Table of maximum gap near the Fermi level and defect formation energy for point defects in crystals that contain calcium

Calculations with PBE in Quantum ESPRESSO gave the maximum gap near the Fermi level and defect formation energy of the 11 point defects in crystals that contain calcium listed here.

```
crystal    crystal structure                                                                 defect  max. gap near the Fermi level (eV)  defect formation energy (eV)
CaF2                fluorite                                      Ca interstitial, cell of 25 atoms                                 6.3                          16.2
CaZrNb2O8                 C2                              O vacancy (site 3 of 4), cell of 23 atoms                                 2.5                           5.6
CaZnF4                I4_1/a                                            F vacancy, cell of 23 atoms                                 3.6                           5.5
BaCaTi2O6               P4mm                              O vacancy (site 3 of 4), cell of 29 atoms                                 1.5                           5.3
SrCaTeS                  R3m                                            S vacancy, cell of 27 atoms                                 1.0                           4.7
Ca3PCl3                Pm-3m                                           Cl vacancy, cell of 27 atoms                                 1.2                           4.5
Ca2NF                   R-3m                                           Ca vacancy, cell of 27 atoms                                 1.9                           4.4
SrCaGe                  Pnma                                           Ge vacancy, cell of 23 atoms                                 0.4                           3.0
Ca2Ge                 I4/mmm  Ca vacancy, +1.5% biaxial strain in the (001) plane, cell of 23 atoms                                 0.4                           2.7
CaCuF4                I4/mcm                                       H interstitial, cell of 25 atoms                                 2.5                           0.0
Ca6SbAsN2              Fm-3m                                       O interstitial, cell of 31 atoms                                 0.3                          -2.4
```

The largest maximum gap near the Fermi level was calculated for the Ca interstitial in CaF2, at 6.3 eV, and the smallest maximum gap near the Fermi level for the O interstitial in Ca6SbAsN2, at 0.3 eV. The table showed a tendency for crystals of larger maximum gap near the Fermi level to have a higher defect formation energy. An exception was the H interstitial in CaCuF4: its maximum gap near the Fermi level of 2.5 eV was larger than the 1.0 eV of the S vacancy in SrCaTeS, yet its defect formation energy, 0.0 eV, was lower than that of the S vacancy in SrCaTeS, 4.7 eV. The 4 crystals that contain fluorine had a mean maximum gap near the Fermi level of 3.6 eV, the others a mean of 1.0 eV.